### Crystals of space group R-3m that contain oxygen, with Fermi velocity and density of states near the Fermi level

Given below are Fermi velocity and density of states near the Fermi level of 18 crystals of space group R-3m that contain oxygen, as calculated with PBE using Quantum ESPRESSO.

| crystal | mean Fermi velocity (×10⁵ m/s) | DOS within 0.2 eV of the Fermi level (states/eV per atom) |
|---|---|---|
| Co2SO | 1.1 | 1.742 |
| MgCuO2 | 1.3 | 0.802 |
| LiMnO2 | 1.4 | 0.701 |
| LiNiO2 | 1.6 | 0.616 |
| MgFeO2 | 1.9 | 0.434 |
| HgSbO2 | 2.5 | 0.555 |
| MgPtO2 | 2.6 | 0.915 |
| NaTiO2 | 2.9 | 0.534 |
| Cd2SeO | 3.1 | 0.160 |
| CuAuO2 | 3.2 | 0.501 |
| Ti2CO | 4.4 | 0.438 |
| Cu2SO | 4.7 | 0.530 |
| In2CO | 4.8 | 0.199 |
| In2TeO | 4.9 | 0.357 |
| Cu2SeO | 5.2 | 0.454 |
| CoPtO2 | 5.4 | 0.178 |
| Hf2CO | 6.8 | 0.261 |
| Nb2CO | 7.1 | 0.298 |

Where the density of states near the Fermi level is higher, the Fermi velocity is usually lower. The trend is not followed by Cu2SeO and Cd2SeO. The density of states near the Fermi level of Cu2SeO is higher (0.454 states/eV per atom, against 0.160 states/eV per atom for Cd2SeO), while the Fermi velocity of Cu2SeO, at 5.2 ×10⁵ m/s, is higher than the 3.1 ×10⁵ m/s of Cd2SeO.